### Crystals that contain selenium: density, volume per atom and band gap

Unnamed-code calculations with r2SCAN+D4 give the density, volume per atom and band gap of the 10 crystals that contain selenium listed here. Mean atomic masses derive from the chemical formulas, not from the calculations.

| crystal | structure | mean atomic mass (u) | density (g/cm³) | volume per atom (Å³) | band gap (eV) |
|---|---|---|---|---|---|
| Al4Te2SeS | P3m1 | 59 | 3.6 | 27.408 | 1.36 |
| MgSe | rock salt | 52 | 4.2 | 20.244 | 2.50 |
| ZnCd5Te4Se2 | P3m1 | 108 | 5.7 | 31.539 | 0.77 |
| Mg3Zn2CdSe6 | P31m | 66 | 4.3 | 25.184 | 2.17 |
| InSe | Pnnm | 97 | 6.0 | 26.766 | 1.06 |
| Cu4SeO | P-43m | 58 | 5.7 | 17.048 | 1.40 |
| Mg3SeS2 | Cmcm | 36 | 3.2 | 18.426 | 3.75 |
| Ga3InSe4 | P2_1/m | 80 | 5.1 | 25.947 | 1.23 |
| Cu2Se | Pn-3m | 69 | 5.0 | 22.816 | 1.96 |
| BeCd5Te4Se2 | P3m1 | 103 | 5.6 | 30.563 | 0.74 |

InSe has the highest density (6.0 g/cm³), Mg3SeS2 the lowest (3.2 g/cm³). A higher density tends to go with a smaller band gap. Mg3Zn2CdSe6 and Al4Te2SeS run against this trend. The density of Mg3Zn2CdSe6 is higher (4.3 g/cm³ against 3.6 g/cm³), but its band gap is larger (2.17 eV against 1.36 eV).